**Results for crystals of space group P-3m1, maximum atomic spin moments**

What follows is a table of maximum atomic spin moments for 7 crystals of space group P-3m1, computed with r2SCAN in VASP. The crystal structures had been relaxed with PBE+D3(BJ) before these calculations. Mean atomic mass in the table comes from the formula, not from the calculations.

| crystal | max. spin moment of an atom (μB) | mean atomic mass (u) |
|---|---|---|
| VAg2F6 | 0.974 | 42 |
| Li2VF6 | 1.005 | 20 |
| VSnS4 | 1.281 | 50 |
| VSn2S6 | 1.381 | 53 |
| HfVSe4 | 1.435 | 91 |
| VSnSe4 | 1.535 | 81 |
| VSnTe4 | 1.783 | 113 |

VSnTe4 has the largest maximum atomic spin moment here (1.783 μB), and VAg2F6 the smallest (0.974 μB). In general, a higher mean atomic mass comes with a larger maximum atomic spin moment in this table.

VAg2F6 goes against this: its mean atomic mass is higher than that of Li2VF6 (42 u against 20 u), yet its maximum atomic spin moment is smaller, 0.974 μB against 1.005 μB. Splitting the table, the 4 crystals that contain tin average 1.495 μB in maximum atomic spin moment, and the others 1.138 μB.